## Change in volume per atom and density of states near the Fermi level of point defects in crystals that contain silicon

Using the unnamed code at the HSE06 level, the change in volume per atom and density of states near the Fermi level were computed for 10 point defects in crystals that contain silicon, and the table below reports them.

<table>
<tr><th>crystal</th><th>crystal structure</th><th>defect</th><th>change in volume (%)</th><th>DOS within 0.4 eV of the Fermi level (states/eV per atom)</th></tr>
<tr><td>YSi3</td><td>I4/mmm</td><td>25% Hf</td><td>−3.1</td><td>0.4</td></tr>
<tr><td>Mo5Si3</td><td>I4/mcm</td><td>C-doped, cell of 32 atoms</td><td>−1.7</td><td>0.5</td></tr>
<tr><td>Pt2Si</td><td>P-62m</td><td>8.33% Ni</td><td>−1.5</td><td>0.1</td></tr>
<tr><td>BaSi2</td><td>CdI2 type</td><td>16.7% Na</td><td>−1.4</td><td>0.2</td></tr>
<tr><td>Hf3Si2</td><td>P4/mbm</td><td>4.17% Nb</td><td>−0.7</td><td>0.5</td></tr>
<tr><td>CuRh2Si</td><td>Heusler</td><td>Pd-doped, cell of 32 atoms</td><td>0.4</td><td>0.2</td></tr>
<tr><td>HfNi2Si2</td><td>I4/mmm</td><td>25% Cu</td><td>1.3</td><td>0.3</td></tr>
<tr><td>CoSi2</td><td>fluorite</td><td>6.25% Cd</td><td>3.4</td><td>0.3</td></tr>
<tr><td>NiSi2</td><td>fluorite</td><td>Bi-doped, cell of 48 atoms</td><td>5.7</td><td>0.2</td></tr>
<tr><td>PtSi</td><td>Pnma</td><td>25% Zr</td><td>7.6</td><td>0.4</td></tr>
</table>

The density of states near the Fermi level gives little indication of the change in volume per atom here, since the two do not follow each other in any clear way.